Computed net spin moment per atom and degree of spin polarisation near the Fermi level of crystals that contain vanadium

For 8 crystals that contain vanadium, the net spin moment per atom and degree of spin polarisation near the Fermi level were computed with VASP using PBE. The values are collected in the table below. The structures used here are those obtained from a preceding relaxation with PBE+D3(BJ). Unlike the other columns, the mean atomic mass requires no calculation, since it is fixed by the formula. Some of the crystals considered here exist only on paper. The calculations say nothing about whether each can be made.

```
crystal  structure  net moment per atom (μB)  degree of spin polarisation (%)  mean atomic mass (u)
VBiTe4       P-6m2                      0.14                               27                128.39
VBiSe4       P-6m2                      0.17                                9                 95.97
VWSeS3        P3m1                      0.13                               45                 68.32
VBiS4        P-6m2                      0.14                               19                 64.69
VSnSeS3       P3m1                      0.05                               34                 57.47
VMoSeS3       P3m1                      0.13                               46                 53.67
VSn2S6       P-3m1                      0.11                               86                 53.41
ZrVS4        P-6m2                      0.13                               52                 45.07
```

- Crystals with a higher degree of spin polarisation near the Fermi level tend to have a smaller net spin moment per atom.
- The tendency is not without exceptions. Thus ZrVS4 has a higher degree of spin polarisation near the Fermi level than VSnSeS3 (52 % against 34 %), yet its net spin moment per atom is larger: 0.13 μB compared with 0.05 μB.
- No consistent trend appears in VBiS4 0.14 μB, VBiSe4 0.17 μB, VBiTe4 0.14 μB: going down the group, the net spin moment per atom rises at some steps and falls at others.
- Averaged over the 3 crystals that contain bismuth, the net spin moment per atom is 0.15 μB, whereas the others average 0.11 μB.
- Within this set, VBiSe4 shows the largest net spin moment per atom and VSnSeS3 the smallest.